The table lists the density of states near the Fermi level and maximum atomic spin moment of 6 point defects in crystals that contain molybdenum, calculated with LDA in CP2K 2026.2. The structures were relaxed beforehand with PBE+D3(BJ).

| crystal | crystal structure | defect | DOS within 0.4 eV of the Fermi level (states/eV per atom) | max. spin moment of an atom (μB) |
|---|---|---|---|---|
| VMoS4 | P-6m2 | Fe-doped, cell of 24 atoms | 0.16 | 0.000 |
| VMo3Te2S6 | P3m1 | Br-doped, cell of 36 atoms | 0.39 | 0.753 |
| VMoSe2S2 | P-6m2 | V vacancy, cell of 23 atoms | 0.46 | 0.000 |
| VMoSeS3 | P3m1 | S vacancy (site 3 of 3), cell of 23 atoms | 0.46 | 0.330 |
| VMoTe2S2 | P-6m2 | In-doped, cell of 24 atoms | 0.65 | 0.845 |
| VMoSe4 | P-6m2 | Bi-doped, cell of 24 atoms | 0.67 | 0.000 |

Of all entries, Bi-doped VMoSe4 has the highest density of states near the Fermi level (0.67 states/eV per atom) and Fe-doped VMoS4 the lowest (0.16 states/eV per atom). The density of states near the Fermi level does not follow the maximum atomic spin moment in any clear way here.